The table below lists degree of spin polarisation near the Fermi level, net spin moment per atom and density of states near the Fermi level for 7 crystals of three elements, calculated with rSCAN in GPAW. Before these calculations, all structures were relaxed with PBE. The mean atomic mass is fixed by the formula and is not an output of the calculations.

| crystal | mean atomic mass (u) | degree of spin polarisation (%) | net moment per atom (μB) | DOS within 0.2 eV of the Fermi level (states/eV per atom) |
|---|---|---|---|---|
| FeCoB2 (Amm2) | 34 | 27 | 0.260 | 0.55 |
| Mn3FeSi4 (R3) | 42 | 65 | 0.879 | 0.37 |
| LaCo2As2 (I4/mmm) | 81 | 6 | 0.400 | 0.56 |
| Co3Ni2Cu (P-3m1) | 60 | 68 | 1.135 | 0.87 |
| MnCoB2 (Amm2) | 34 | 30 | 0.602 | 0.54 |
| TiCr2Ge6 (C222) | 65 | 14 | 0.382 | 0.43 |
| Cr2AsP (P-6m2) | 52 | 40 | 1.336 | 0.53 |

In this table I see no clear relation between mean atomic mass and density of states near the Fermi level. The 4 crystals that contain cobalt have a mean density of states near the Fermi level of 0.63 states/eV per atom, the others one of 0.44 states/eV per atom. The density of states near the Fermi level is highest for Co3Ni2Cu, with 0.87 states/eV per atom, and lowest for Mn3FeSi4, with 0.37 states/eV per atom.